The following table gathers calculated mean nearest-neighbour distance and surface energy for 16 films that contain sodium. The calculations were performed in MACE 0.3.16 at the MACE-MPA-0 level.

```
crystal           crystal structure    film  mean nearest-neighbour distance (Å)  surface energy (J/m²)
NaNbS2(10-10)              P6_3/mmc   5.9 Å                                 2.55                  0.992
NaSn2As2(11-20)                R-3m   8.1 Å                                 2.73                  0.444
NaCl(110)                 rock salt   9.9 Å                                 2.80                  0.365
NaLiTi2O4(010)                 C2/m   5.8 Å                                 1.97                  1.003
NaYO2(11-20)                   R-3m   3.4 Å                                 2.13                  1.146
BaNaP(10-10)                  P-62m  20.4 Å                                 3.06                  0.567
Na3P(0001)                 P6_3/mmc  13.3 Å                                 2.91                  0.347
NaLuO2(001)                I4_1/amd   5.0 Å                                 2.20                  0.963
Na2HgO2(100)                 I4/mmm   3.5 Å                                 2.08                  0.340
Na3Bi(0001)                P6_3/mmc   4.8 Å                                 3.18                  0.204
KNaTe(001)                     Pnma  18.5 Å                                 3.22                  0.292
NaLi5P2(11-20)                 P3m1   4.3 Å                                 2.50                  0.496
NaMnSb(100)                  P4/nmm   8.7 Å                                 2.82                  0.551
Na4PdPtAs4(100)                C2/m   6.8 Å                                 2.73                  0.272
NaAlSi(100)                  P4/nmm   6.1 Å                                 2.71                  0.669
Na2TaNbO6(11-20)                R-3   8.3 Å                                 2.01                  1.016
```

Taken as a whole, the table shows the surface energy decreasing as the mean nearest-neighbour distance increases, albeit not in every case. The tendency does not hold for BaNaP(10-10) and Na2HgO2(100). Although the mean nearest-neighbour distance of BaNaP(10-10) is larger (3.06 Å as against 2.08 Å), its surface energy of 0.567 J/m² is higher than the 0.340 J/m² of Na2HgO2(100). Likewise, Na3P(0001) has a larger mean nearest-neighbour distance than Na4PdPtAs4(100) (2.91 Å and 2.73 Å respectively), but the surface energy of Na3P(0001), at 0.347 J/m², is higher than that of Na4PdPtAs4(100), at 0.272 J/m². Consider NaNbS2(10-10) and NaLi5P2(11-20). Their mean nearest-neighbour distances are nearly equal, 2.55 Å against 2.50 Å, whereas their surface energies, 0.992 J/m² against 0.496 J/m², are not.